# Results for crystals of space group I4/mmm, mean nearest-neighbour distance, elastic constant C13 and elastic constant C12

The table lists mean nearest-neighbour distance, elastic constant C13 and elastic constant C12 for 17 crystals of space group I4/mmm, all calculated with SevenNet-l3i5 in SevenNet.

```
crystal      mean nearest-neighbour distance (Å)  C13 (GPa)  C12 (GPa)
Cs2CdCl2F2                                 2.526         15       4.97
Cs2CdF4                                    2.478         20      16.26
Na4ZnTe2Cl2                                2.766          8      24.40
Sr4Sb2O                                    2.864         24      26.48
Mg4Sb2O                                    2.394         51      45.65
Co2Cu                                      2.451        170      75.17
La2CoO4                                    2.146         96      78.18
Sr2SiO4                                    2.041         95      89.71
Al10CuPt4                                  2.553        108      92.24
Au                                         2.874        122     120.27
AlCu2                                      2.549        116     136.50
HfH2                                       2.050        117     139.23
Au2BC2                                     1.769         29     152.36
Ti3C2N                                     2.147        127     158.67
Al3Mo                                      2.693         93     176.71
Ta3NbIr4                                   2.803        245     238.13
HfCr2CN2                                   2.078        132     249.22
```

Across these crystals, elastic constant C12 and mean nearest-neighbour distance do not follow each other in any evident way.